Calculations with CHGNet 0.3.0+D3(BJ) in the chgnet package were carried out for 8 zirconium-doped crystals. The resulting distance to the site's neighbours and change in volume per atom are summarized in the table.

| crystal | crystal structure | defect | mean distance to neighbours (Å) | change in volume (%) |
|---|---|---|---|---|
| Bi2Sb2Te3Se3 | R3m | Zr-doped, cell of 30 atoms | 2.72 | −0.67 |
| Hf3SeS5 | P3m1 | Zr-doped, cell of 36 atoms | 2.62 | 0.39 |
| LuYAl2O6 | Imm2 | Zr-doped, cell of 40 atoms | 2.17 | 0.44 |
| LaYTa2O8 | P2 | Zr-doped, cell of 24 atoms | 2.16 | 1.22 |
| Sc2AlGaO6 | R3 | Zr-doped, cell of 40 atoms | 2.12 | 0.50 |
| ScTaO4 | I4_1md | Zr-doped, cell of 36 atoms | 2.11 | 1.28 |
| AlGaO3 | R32 | Zr-doped, cell of 40 atoms | 2.11 | 3.57 |
| Li2TaNbO6 | R-3 | Zr-doped, cell of 40 atoms | 2.09 | 1.15 |

In most cases, the distance to the site's neighbours is smaller where the change in volume per atom is larger. An exception to this tendency is provided by Zr-doped ScTaO4 and Zr-doped Li2TaNbO6: Zr-doped ScTaO4 has the larger change in volume per atom of the two (1.28 % against 1.15 %), yet its distance to the site's neighbours (2.11 Å) is larger than that of Zr-doped Li2TaNbO6 (2.09 Å). The largest change in volume per atom in the table is found for Zr-doped AlGaO3 (3.57 %), and the smallest change in volume per atom for Zr-doped Bi2Sb2Te3Se3 (−0.67 %).